Each row of the table below is one of 8 point defects in crystals that contain zinc. The columns give the distance to the site's neighbours and change in volume per atom, which we calculated with PBEsol+D3 in SIESTA 5.4.2.

\begin{tabular}{lrrrr}
\hline
crystal & crystal structure & defect & mean distance to neighbours (Å) & change in volume (\%) \\
\hline
ZnCd3Se2S2 & R3m & 25\% Cl & 2.7395 & 3.049 \\
MgZnO2 & Pmn2\_1 & 25\% Al, +2\% biaxial strain in the (001) plane & 1.8304 & 0.917 \\
ZnS & R3m & As-doped, cell of 24 atoms & 2.3783 & 0.900 \\
MgZn4O5 & I-4m2 & 25\% Al & 1.8414 & 0.493 \\
Zn2Hg2SeS3 & P3m1 & Sb-doped, cell of 32 atoms & 2.5621 & -0.002 \\
ZnO & wurtzite & 5.56\% N & 1.9197 & -0.115 \\
ZnHgSe2 & R3m & 14.3\% Ga, −1\% biaxial strain in the (0001) plane & 2.4416 & -0.417 \\
Zn3Cd5Se4S4 & Cm & 20\% Ga & 2.3951 & -1.690 \\
\hline
\end{tabular}

We looked for a trend between the change in volume per atom and the distance to the site's neighbours and did not find one in this table.